**Calculated values: volume per atom, formation energy and density of crystals that contain niobium**

For 14 crystals that contain niobium, the table gives the volume per atom, formation energy and density as calculated with r2SCAN in GPAW. Mean atomic masses are taken from the formulas, not from the calculations.

| crystal | structure | volume per atom (Å³) | mean atomic mass (u) | formation energy (eV/atom) | density (g/cm³) |
|---|---|---|---|---|---|
| NbCu3S4 | P-43m | 20.8 | 51.47 | -0.742 | 4.113 |
| Ti3Nb3Al2C4 | P3m1 | 13.1 | 43.69 | -0.814 | 5.550 |
| K2TaNbO6 | Amm2 | 12.8 | 44.80 | -2.859 | 5.800 |
| NbSbTe4 | Imma | 32.9 | 120.84 | -0.279 | 6.101 |
| NbAl3Mo4 | P4/mmm | 15.8 | 69.71 | -0.085 | 7.342 |
| HfTi4NbN6 | P3m1 | 10.1 | 45.58 | -1.771 | 7.497 |
| Ta2NbP3 | P3m1 | 19.7 | 91.29 | -0.211 | 7.680 |
| Nb4CN3 | Pm-3m | 10.8 | 53.21 | -1.016 | 8.164 |
| ZrHfTi2Nb2N6 | C2 | 10.7 | 52.94 | -1.652 | 8.182 |
| TiNbPb2O6 | P4/mmm | 12.8 | 65.12 | -2.365 | 8.458 |
| TaNb2WP4 | Amm2 | 15.5 | 84.31 | -0.931 | 9.004 |
| NbMo | Cmme | 16.7 | 94.43 | -0.062 | 9.364 |
| Nb6GaPt | Pm-3 | 17.3 | 102.78 | -0.350 | 9.887 |
| Hf2TaNb2C5 | C2/m | 11.7 | 78.38 | -0.904 | 11.150 |

Where the formation energy is higher, the volume per atom is mostly larger as well. Compared with NbCu3S4, NbAl3Mo4 has the higher formation energy (-0.085 eV/atom against -0.742 eV/atom), yet its volume per atom is smaller, at 15.8 Å³ against 20.8 Å³. For the 3 crystals that contain nitrogen, the mean volume per atom is 10.5 Å³, compared with 17.2 Å³ for the rest. In the table, the largest volume per atom belongs to NbSbTe4 (32.9 Å³) and the smallest volume per atom to HfTi4NbN6 (10.1 Å³).